### Density of states near the Fermi level, mean nearest-neighbour distance and formation energy of crystals that contain gold

For 12 crystals that contain gold, we calculated the density of states near the Fermi level, mean nearest-neighbour distance and formation energy with PBE, using VASP, and collect the results here. Unlike the other columns, the mean atomic mass follows directly from the formula.

```
crystal	structure	DOS within 0.2 eV of the Fermi level (states/eV per atom)	mean nearest-neighbour distance (Å)	formation energy (eV/atom)	mean atomic mass (u)
MgAu4Sn	F-43m	0.36	2.9413	-0.165	155
La2InAu2Ge	P3m1	0.66	2.8951	-0.763	143
CuAuSn2	Pmma	0.36	2.7211	-0.086	124
AuB3P3	Pm	0.16	1.8542	0.149	46
Au4SnPbP4	Amm2	0.34	2.4089	-0.161	124
LiAu2	CdI2 type	0.26	2.6990	-0.339	134
Ce4CdCu2Au	Pmmm	2.21	2.9625	-0.220	125
NiAuSb2	P-3m1	0.45	2.6861	-0.170	125
Ca2InAuO4	P4/mmm	0.15	2.2670	-1.611	57
Fe2CuAuP2	P-4m2	0.86	2.3096	0.159	72
CdNi2Au2Ge	P-6m2	0.63	2.6219	0.017	116
NiAu2PtSi4	Pm	0.29	2.3600	-0.238	95
```

Of all entries, Ce4CdCu2Au has the largest mean nearest-neighbour distance, at 2.9625 Å, and AuB3P3 the smallest, at 1.8542 Å. On the whole, entries whose mean nearest-neighbour distance is larger also show a higher mean atomic mass. CuAuSn2 runs against this trend: its mean nearest-neighbour distance is larger than that of NiAuSb2 (2.7211 Å against 2.6861 Å), yet its mean atomic mass, at 124 u, is lower than the 125 u of NiAuSb2.